**Selected crystals of four elements: calculated effective electron mass, minimum direct gap and effective hole mass**

This table contains calculated effective electron mass, minimum direct gap and effective hole mass for 6 crystals of four elements. Method: SCAN+rVV10. Code: VASP 6.6.1. The geometries were taken from a prior relaxation with r2SCAN. The mean atomic mass is fixed by the formula and does not depend on the calculations.

```
crystal	structure	electron mass (mₑ)	minimum direct gap (eV)	hole mass (mₑ)	mean atomic mass (u)
TaBi2SbO8	P2/c	1.0	3.0	0.946	70.72
AlGa4As2P3	R3m	0.1	1.4	0.189	54.86
ZnIn4P4S	R3m	0.1	0.9	0.210	68.06
TiZnCu2Se4	I-42m	1.2	0.8	1.510	69.53
BeAg2SnSe4	I-4	0.1	0.7	0.305	82.42
AlIn4As2P3	R3m	0.1	0.7	0.133	72.90
```

No crystal in the table exceeds TiZnCu2Se4 in effective hole mass (1.510 mₑ), and none falls below AlIn4As2P3 (0.133 mₑ). The table shows a broad positive relation between effective hole mass and effective electron mass: a larger effective hole mass usually accompanies a larger effective electron mass. Within the table, the 3 crystals that contain phosphorus show a mean effective hole mass of 0.177 mₑ, compared with 0.920 mₑ for those that do not.